# Crystals of space group I-42m: refractive index at 589 nm, density and extinction coefficient at 193 nm

The table below lists the refractive index at 589 nm, density and extinction coefficient at 193 nm of 6 crystals of space group I-42m, calculated with PBEsol in VASP 6.6.1.

\begin{tabular}{lrrr}
\hline
crystal & refractive index at 589 nm & density (g/cm³) & extinction coefficient at 193 nm \\
\hline
ZnCu2SiSe4 & 3.3 & 5.35 & 2.22 \\
ZnBeSn2As4 & 4.0 & 5.40 & 2.37 \\
ZrZnAg2Se4 & 4.1 & 5.60 & 1.49 \\
ZnIn2SnSb4 & 3.8 & 5.69 & 2.02 \\
GaCd2AgO4 & 2.1 & 6.55 & 0.78 \\
Zr3HfO8 & 2.4 & 7.28 & 1.02 \\
\hline
\end{tabular}

A higher density generally goes together with a lower extinction coefficient at 193 nm in this table. ZnBeSn2As4 and ZnCu2SiSe4 run against this tendency. ZnBeSn2As4 has the higher density of the two (5.40 g/cm³ against 5.35 g/cm³), yet its extinction coefficient at 193 nm is higher (2.37 against 2.22). Of the crystals in the table, Zr3HfO8 has the highest density (7.28 g/cm³) and ZnCu2SiSe4 the lowest (5.35 g/cm³).